# Calculated change in volume per atom and density of states near the Fermi level of zirconium-doped crystals

Listed are 14 zirconium-doped crystals with their change in volume per atom and density of states near the Fermi level, each calculated with PBEsol in the unnamed plane-wave code.

```
crystal,crystal structure,defect,change in volume (%),DOS within 0.4 eV of the Fermi level (states/eV per atom)
Ta5NbN6,Cm,"Zr-doped, cell of 24 atoms",1.08,0.096
NbN,WC type,"Zr-doped, cell of 36 atoms",0.62,0.228
Hf4TiC2N3,R3m,"Zr-doped, cell of 30 atoms",0.30,0.253
NbSi2,P6_422,"Zr-doped, cell of 27 atoms",1.28,0.311
TiS,WC type,"Zr-doped, cell of 36 atoms",1.32,0.320
NiSi2,fluorite,"Zr-doped, cell of 24 atoms",5.57,0.377
Au,fcc,"Zr-doped, cell of 27 atoms",0.90,0.386
LuS,rock salt,"Zr-doped, cell of 32 atoms",-0.44,0.393
MoN,P6_3mc,"Zr-doped, cell of 32 atoms",1.13,0.446
PaPt3,P6_3/mmc,"Zr-doped, cell of 24 atoms",-1.48,0.501
W2B,I4/mcm,"Zr-doped, cell of 24 atoms",1.47,0.516
Ti2InN,P6_3/mmc,"Zr-doped, cell of 32 atoms",1.51,0.520
Mo,bcc,"Zr-doped, cell of 32 atoms",0.96,0.644
La,fcc,"Zr-doped, cell of 36 atoms",-1.43,1.598
```

The change in volume per atom ranges from -1.48 % for Zr-doped PaPt3 to 5.57 % for Zr-doped NiSi2. No evident pattern links the density of states near the Fermi level to the change in volume per atom among these crystals.